## Crystals of space group P3m1: calculated net spin moment per atom, formation energy and degree of spin polarisation near the Fermi level

We calculate the net spin moment per atom, formation energy and degree of spin polarisation near the Fermi level of 11 crystals of space group P3m1 with PBE+D3(BJ), using GPAW, and collect the results in the table below.

```
crystal     net moment per atom (μB)  formation energy (eV/atom)  degree of spin polarisation (%)
VBiSe2S2                       0.144                      −0.309                             26.4
VPBr                           0.333                      −0.419                             95.8
VMoTe3S                        0.125                      −0.456                             46.1
TiReSe3S                       0.049                      −0.628                             11.0
ReMo2SeS5                      0.062                      −0.747                             23.4
Ti2VTe3Se3                     0.111                      −0.770                             17.2
NbFeS4                         0.303                      −0.802                             38.7
ReMo2S6                        0.054                      −0.807                             19.0
Hf2VTe3Se3                     0.130                      −0.847                             48.3
Zr2VTe3Se3                     0.130                      −0.880                             43.5
NaTiWO4                        0.099                      −2.099                             40.5
```

As the degree of spin polarisation near the Fermi level rises, the net spin moment per atom tends to rise too. The tendency breaks for VMoTe3S and VBiSe2S2. With 46.1 % against 26.4 %, the degree of spin polarisation near the Fermi level of VMoTe3S is higher, yet its net spin moment per atom (0.125 μB) is smaller than that of VBiSe2S2 (0.144 μB). Hf2VTe3Se3 likewise departs from the pattern when you set it beside NbFeS4. Its degree of spin polarisation near the Fermi level is higher (48.3 % versus 38.7 %), but its net spin moment per atom is smaller, with 0.130 μB against 0.303 μB. Only one element changes in Ti2VTe3Se3 17.2 %, Zr2VTe3Se3 43.5 %, Hf2VTe3Se3 48.3 %, moving down its group, and each step raises the degree of spin polarisation near the Fermi level.